Listed are 7 crystals of space group Pm-3m that contain caesium with their band gaps, as calculated by PBEsol in the unnamed plane-wave code. Mean atomic masses are given for reference and were obtained from the formulae, not from the calculations.

```
crystal  mean atomic mass (u)  band gap (eV)
Cs                        133           0.00
Cs3AuS                    126           1.03
CsSnBr3                    98           0.21
CsGeBr3                    89           0.34
CsHgF3                     78           0.53
CsH                        67           2.54
CsCaH3                     35           2.88
```

Of the crystals listed, CsCaH3 has the largest band gap, at 2.88 eV, and Cs the smallest, at 0.00 eV. On the whole, the band gap is smaller where the mean atomic mass is higher, although the tendency is not strict. One departure from this is found for Cs3AuS compared with CsGeBr3. The mean atomic mass is higher for Cs3AuS (126 u against 89 u), but the band gap is larger (1.03 eV against 0.34 eV).